Listed below are 7 crystals that contain oxygen with their maximum atomic spin moment and band gap. All values were computed with r2SCAN0 using VASP. The crystal structures were relaxed beforehand with PBE. Calculations of this kind do not show whether all of these crystals can be made. Some exist only on paper.

```json
[
  {"crystal": "HfNiO3 (R-3)", "max. spin moment of an atom (μB)": 1.779, "band gap (eV)": 6.6},
  {"crystal": "Na2NiH4Se2O10 (P-1)", "max. spin moment of an atom (μB)": 1.795, "band gap (eV)": 6.1},
  {"crystal": "HfTiNi2O6 (R3)", "max. spin moment of an atom (μB)": 1.770, "band gap (eV)": 5.6},
  {"crystal": "TiNiO3 (R-3)", "max. spin moment of an atom (μB)": 1.761, "band gap (eV)": 5.4},
  {"crystal": "Na2NiO2 (I4/mmm)", "max. spin moment of an atom (μB)": 1.549, "band gap (eV)": 5.3},
  {"crystal": "HfVO4 (P-4m2)", "max. spin moment of an atom (μB)": 1.052, "band gap (eV)": 2.3},
  {"crystal": "Ti2CoNiO6 (R3)", "max. spin moment of an atom (μB)": 2.758, "band gap (eV)": 0.0}
]
```

The data give no clear trend of band gap with maximum atomic spin moment. The largest maximum atomic spin moment in the table belongs to Ti2CoNiO6 (2.758 μB), the smallest to HfVO4 (1.052 μB). Crystals that contain titanium, 3 in number, show a mean maximum atomic spin moment of 2.096 μB, while the others show 1.544 μB.